**Results for films with (001) faces: work function, mean nearest-neighbour distance and density of states near the Fermi level**

For each of 12 films with (001) faces, we calculated the work function, mean nearest-neighbour distance and density of states near the Fermi level with PBE, using VASP, and the results are collected in the table below.

| crystal | crystal structure | film | work function (eV) | mean nearest-neighbour distance (Å) | DOS within 0.2 eV of the Fermi level (states/eV per atom) |
|---|---|---|---|---|---|
| Mo(001) | – | 8 Å, Mo at the surface | 3.956 | 2.6522 | 1.422 |
| Ta(001) | bcc | 16.6 Å | 3.818 | 2.8284 | 1.141 |
| Cu2Rh(001) | I4/mmm | 21.8 Å | 4.517 | 2.5833 | 1.124 |
| Cs2Mo(001) | Pnma | 6.3 Å | 1.748 | 4.0175 | 0.920 |
| FeMo2(001) | – | 13 Å, Mo at the surface | 4.912 | 2.5819 | 0.911 |
| ZrVSi(001) | P4/nmm | 14.5 Å | 2.871 | 2.5990 | 0.905 |
| CoSb2(001) | P2_1/c | 8.8 Å | 4.576 | 2.4731 | 0.835 |
| NbMoC2(001) | – | 9 Å, Mo at the surface | 4.128 | 2.1349 | 0.685 |
| LiNiO2(001) | I4_1/amd | 4.2 Å | 5.396 | 1.9522 | 0.619 |
| NbPS(001) | Immm | 6.0 Å | 5.065 | 2.4513 | 0.472 |
| Ti2NbN3(001) | Immm | 13.7 Å | 3.404 | 2.0998 | 0.423 |
| NbC(001) | – | 11 Å, Nb at the surface | 3.653 | 2.1846 | 0.372 |

Crystals with a larger mean nearest-neighbour distance tend to have a higher density of states near the Fermi level as well, although the trend is not strict. One exception is worth pointing out: NbC(001) has a larger mean nearest-neighbour distance than LiNiO2(001) (2.1846 Å against 1.9522 Å), but its density of states near the Fermi level is lower, 0.372 states/eV per atom compared with 0.619 states/eV per atom.